Computed formation energy, band gap on the k-point mesh and net spin moment per atom for crystals of space group Cmcm

For 8 crystals of space group Cmcm, we calculated formation energy, band gap on the k-point mesh and net spin moment per atom with PBE+U in VASP. The results are in the table. Zero stands for any gap under 0.1 eV. The mean atomic mass is not a calculated result. It follows from the formula.

| crystal | formation energy (eV/atom) | mean atomic mass (u) | gap on the k-point mesh (eV) | net moment per atom (μB) |
|---|---|---|---|---|
| MnSO4 | −2.045 | 25.2 | 4.0 | 0.000 |
| Na3MnPdO4 | −1.590 | 32.7 | 1.3 | 0.000 |
| VCuGeO4 | −1.870 | 35.9 | 0.8 | 0.000 |
| GaNi2BiO5 | −1.513 | 52.9 | 0.5 | 0.000 |
| V2MnPb3O9 | −1.999 | 61.5 | 1.8 | 0.333 |
| Gd3AlFe2Ge2 | −0.407 | 94.5 | 0.0 | 2.353 |
| Eu3Ru2Ge3 | −0.445 | 109.5 | 0.0 | 2.684 |
| BaGdCuTe3 | −1.462 | 123.5 | 0.5 | 1.167 |

For the 5 crystals that contain oxygen, the net spin moment per atom averages 0.067 μB. The remaining crystals average 2.068 μB. In most cases, the crystal with the larger net spin moment per atom also has the higher mean atomic mass. Gd3AlFe2Ge2 is an exception. Its net spin moment per atom is larger than that of BaGdCuTe3 (2.353 μB against 1.167 μB), but its mean atomic mass is lower (94.5 u against 123.5 u).